Exercise: minimum direct gaps across crystals of space group Cm that contain germanium

Using VASP with HSEsol, minimum direct gaps were computed for 8 crystals of space group Cm that contain germanium, and these values make up the table below. These values were computed on structures relaxed beforehand with PBEsol. Mean atomic masses need no calculation of this kind, since they follow from the formula.

| crystal | mean atomic mass (u) | minimum direct gap (eV) |
|---|---|---|
| Ge2SnSe3 | 83 | 0.41 |
| CuAgGeS3 | 57 | 0.58 |
| La2SiGeO7 | 45 | 6.03 |
| Si2Ge | 43 | 1.06 |
| Y2SiGeO7 | 36 | 6.20 |
| Ga2SiGeO7 | 32 | 4.61 |
| SiGeN2O | 29 | 5.52 |
| Sc2SiGeO7 | 28 | 6.63 |

- The minimum direct gap ranges from 0.41 eV for Ge2SnSe3 up to 6.63 eV for Sc2SiGeO7.
- As a rule, though not without exceptions, a larger minimum direct gap goes with a lower mean atomic mass in this table.
- Compare La2SiGeO7 with Ga2SiGeO7. With 6.03 eV against 4.61 eV, La2SiGeO7 has the larger minimum direct gap, and still its mean atomic mass is higher: 45 u against 32 u.
- Consider the series Sc2SiGeO7 6.63 eV, Y2SiGeO7 6.20 eV, La2SiGeO7 6.03 eV. One element is replaced by the next heavier member of its group each time, and each step lowers the minimum direct gap.
- Splitting the table helps. For the 5 crystals that contain oxygen, the mean minimum direct gap is 5.80 eV, and for the remaining ones it is 0.68 eV.